Table of mean nearest-neighbour distance and Fermi velocity: crystals of space group P-6m2

This table holds calculated mean nearest-neighbour distance and Fermi velocity for 8 crystals of space group P-6m2. The method is AM05, and the program is SIESTA 5.4.2.

```
crystal,mean nearest-neighbour distance (Å),mean Fermi velocity (×10⁵ m/s)
Au3Sn,2.9211,11.8
Cu2TeSe,2.6057,6.5
Cu2SeS,2.4897,4.7
NbMoN2,2.1680,4.1
VMoN2,2.0878,3.8
NbMoAs2,2.6013,3.8
TaMoN2,2.1763,3.6
TiMoN2,2.1305,2.7
```

By and large, the crystals with the higher Fermi velocity are also those with the larger mean nearest-neighbour distance. Compare NbMoN2 with NbMoAs2. With 4.1 ×10⁵ m/s, NbMoN2 has the higher Fermi velocity (against 3.8 ×10⁵ m/s), yet its mean nearest-neighbour distance of 2.1680 Å is smaller than the 2.6013 Å of NbMoAs2.